**Elastic constant C11 and band gap across a set of crystals of two elements**

Here we collect 11 crystals of two elements and list their elastic constant C11 and band gap. All values were calculated with rev-vdW-DF2, using VASP.

\begin{tabular}{lrrr}
\hline
crystal & structure & C11 (GPa) & band gap (eV) \\
\hline
GeSe2 & CdI2 type & 101.8 & 0.0 \\
Pd3Pt & Cu3Au type & 244.8 & 0.0 \\
LuGa3 & Cu3Au type & 122.1 & 0.0 \\
AlIr & CsCl type & 313.7 & 0.0 \\
YGa3 & Cu3Au type & 120.2 & 0.0 \\
MnPt3 & Cu3Au type & 324.7 & 0.0 \\
NiBr2 & CdI2 type & 85.7 & 0.4 \\
GaSe & P6\_3/mmc & 90.1 & 0.7 \\
MgSe2 & Pa-3 & 96.3 & 1.6 \\
SiSe2 & I-42d & 48.5 & 2.2 \\
HO & P4\_12\_12 & 67.8 & 4.0 \\
\hline
\end{tabular}

Of all the crystals listed, MnPt3 has the highest elastic constant C11 (324.7 GPa) and SiSe2 the lowest (48.5 GPa). Here elastic constant C11 and band gap tend to go in opposite directions: where the elastic constant C11 is higher, the band gap is mostly smaller. The tendency does not hold everywhere. Take MgSe2 and NiBr2: MgSe2 has the higher elastic constant C11, 96.3 GPa against 85.7 GPa, but its band gap of 1.6 eV is larger than the 0.4 eV of NiBr2. The mean elastic constant C11 is 84.2 GPa for the 4 crystals that contain selenium and 182.7 GPa for all the others.